Each row of the table is one of 6 crystals of three elements. The columns hold effective electron mass and minimum direct gap. These were obtained from calculations with MS-B86bl in VASP 6.6.1.

```
crystal         structure  electron mass (mₑ)  minimum direct gap (eV)
RbCdF3   cubic perovskite                 0.4                      4.8
Si3SnO8              Pmmm                 0.3                      3.4
NaCdF3   cubic perovskite                 0.5                      4.8
CsCdF3   cubic perovskite                 0.4                      4.6
KCdF3    cubic perovskite                 0.5                      4.9
LiNbS3                R3c                 0.8                      1.3
```

In this table, the effective electron mass and the minimum direct gap show no clear relation. The largest minimum direct gap in the table is that of KCdF3, 4.9 eV. The smallest is that of LiNbS3, 1.3 eV. Along the series NaCdF3 4.8 eV, KCdF3 4.9 eV, RbCdF3 4.8 eV, CsCdF3 4.6 eV, one element is replaced by a heavier member of its group. The minimum direct gap changes direction within the series.